### A worked example: density and mean nearest-neighbour distance in crystals that contain lanthanum

We calculated the density and mean nearest-neighbour distance of 16 crystals that contain lanthanum with SevenNet-0, running the calculations in SevenNet 0.13.0. The table gathers the results.

```
crystal,density (g/cm³),mean nearest-neighbour distance (Å)
LaSbTe (P4/nmm),6.8,3.2189
LaCuTe2 (R-3m),6.7,2.9863
LaPd2Si2 (I4/mmm),7.3,2.6209
LaNiSi (I4_1md),6.1,2.5373
LaY3Te4O4 (C2),6.2,2.5333
La2TiCuS6 (Fm-3m),4.7,2.5233
LaLuO3 (cubic perovskite),8.0,2.2878
NaLaHfSnO6 (F-43m),6.7,2.2127
KLaHf2O6 (I-42m),7.6,2.1975
LaTaO4 (P-4m2),8.5,2.1971
LaTiRuSnO6 (F-43m),6.7,2.1298
LaTaPb2O6 (Amm2),7.5,2.0864
La3Al2FeO9 (P4/mmm),6.5,2.0654
LaSc2Al2Bi3O12 (P-4),7.5,2.0401
LaSc5Al2O12 (Cm),4.2,1.9327
LaSc3B4O12 (R32),3.7,1.5447
```

Scanning the density column, you will find the largest value for LaTaO4, at 8.5 g/cm³, and the smallest for LaSc3B4O12, at 3.7 g/cm³. Plotting density against mean nearest-neighbour distance for these crystals would give no clear trend. The 3 crystals that contain scandium have a mean density of 5.1 g/cm³. For the others the mean is 6.9 g/cm³.